Calculations were carried out with UPET 0.3.1 at the PET-OMat-S+D3(BJ) level for 8 antimony-doped crystals. The change in volume per atom, distance to the site's neighbours and substitution energy obtained are listed below.

```
crystal      crystal structure                      defect  change in volume (%)  mean distance to neighbours (Å)  substitution energy (eV)
Sc2Si2O7                  C2/m  Sb-doped, cell of 33 atoms                   2.7                           1.9634                     6.735
ZrHfGe2O8                  I-4  Sb-doped, cell of 24 atoms                   3.4                           1.9964                     2.439
GaS                   P6_3/mmc  Sb-doped, cell of 32 atoms                   3.0                           2.5947                     2.592
Al3Ga5Se4S4               P3m1  Sb-doped, cell of 48 atoms                   1.7                           2.6031                     2.870
W4TeSe7                   P3m1  Sb-doped, cell of 48 atoms                   0.6                           2.7418                     1.611
CsMo3S3                 P6_3/m  Sb-doped, cell of 28 atoms                   2.4                           2.8158                     3.484
HfSeS                     P3m1  Sb-doped, cell of 36 atoms                   1.1                           2.8998                     3.320
Zr2SeS3                   P3m1  Sb-doped, cell of 24 atoms                   0.9                           2.9164                     3.004
```

Of all entries, Sb-doped ZrHfGe2O8 has the largest change in volume per atom and Sb-doped W4TeSe7 the smallest, with 3.4 % and 0.6 % respectively. A larger distance to the site's neighbours is, in most cases, accompanied by a smaller change in volume per atom. A departure from this tendency is seen for Sb-doped HfSeS and Sb-doped W4TeSe7. Although the distance to the site's neighbours of Sb-doped HfSeS (2.8998 Å) is larger than that of Sb-doped W4TeSe7 (2.7418 Å), its change in volume per atom is larger, at 1.1 % against 0.6 %. When the crystals are divided according to whether they contain selenium, mean changes in volume per atom of 1.1 % (for the 4 that do) and 2.9 % (for the others) are found. Only neutral defects are treated here, and the pure elements serve as the reservoir for exchanged atoms in the energies.